For 10 crystals of space group F-43m, the volume per atom and net spin moment per atom given here were calculated with PBEsol, using VASP. No calculation enters the mean atomic mass, which is determined by the formula of each crystal.

| crystal | volume per atom (Å³) | mean atomic mass (u) | net moment per atom (μB) |
|---|---|---|---|
| MnCr4FeS8 | 17.2 | 41.09 | 1.45 |
| MnAlFeAu | 13.4 | 83.68 | 1.23 |
| MnInNiAu | 15.4 | 106.36 | 1.00 |
| Mn2CoSb | 12.8 | 72.64 | 1.00 |
| ScHfFe4 | 13.5 | 74.47 | 0.96 |
| KLaTaFeO6 | 12.3 | 51.08 | 0.47 |
| AlCoNiRu | 11.8 | 61.42 | 0.47 |
| Fe3S4 | 14.1 | 42.25 | 0.43 |
| KLaRuSnO6 | 12.6 | 49.38 | 0.20 |
| Al4CdCuO8 | 10.0 | 29.42 | 0.07 |

With 17.2 Å³, MnCr4FeS8 shows the largest volume per atom of the set, while Al4CdCuO8, with 10.0 Å³, shows the smallest. For most pairs of crystals in the table, the one with the larger volume per atom also has the larger net spin moment per atom. The tendency does not hold for Fe3S4 and Mn2CoSb. With a volume per atom of 14.1 Å³, Fe3S4 exceeds Mn2CoSb (12.8 Å³) in this respect, but its net spin moment per atom of 0.43 μB is smaller than that of Mn2CoSb, which is 1.00 μB.